Using VASP and PBEsol, we calculated the minimum direct gap and formation energy of 11 crystals of four elements, and the table that follows lists them for each crystal.

| crystal | structure | minimum direct gap (eV) | formation energy (eV/atom) |
|---|---|---|---|
| Sr2ZrSnO6 | P4/m | 3.820 | -2.879 |
| Ga2InBN4 | Pm | 1.289 | -0.365 |
| BeAg2SnS4 | I-42m | 0.271 | -0.423 |
| Na4PdPtC4 | P-3m1 | 0.533 | 0.050 |
| RbCOF3 | P2_1/c | 6.431 | -2.056 |
| KCNO | Pbcm | 4.717 | -1.009 |
| NaLa2TaO6 | P2_1/c | 4.103 | -3.171 |
| Zn2InCuS4 | I-42m | 0.799 | -0.659 |
| Li2CdGeO4 | C2/m | 2.159 | -1.734 |
| Ca3BBr3N2 | R32 | 3.324 | -1.738 |
| YAlSi2O7 | C2 | 4.856 | -3.142 |

There is a general tendency in the table for the minimum direct gap to decrease as the formation energy increases. Contrary to this tendency, RbCOF3 has a higher formation energy than NaLa2TaO6 (-2.056 eV/atom against -3.171 eV/atom), while its minimum direct gap is larger (6.431 eV against 4.103 eV). Another counterexample is found in KCNO and Sr2ZrSnO6, since KCNO has the higher formation energy of the two (-1.009 eV/atom, compared with -2.879 eV/atom for Sr2ZrSnO6) and yet its minimum direct gap, 4.717 eV, is larger than the 3.820 eV of Sr2ZrSnO6. The 6 crystals that contain oxygen have a mean minimum direct gap of 4.348 eV, while the others average 1.243 eV. The minimum direct gap is largest for RbCOF3, at 6.431 eV, and smallest for BeAg2SnS4, at 0.271 eV.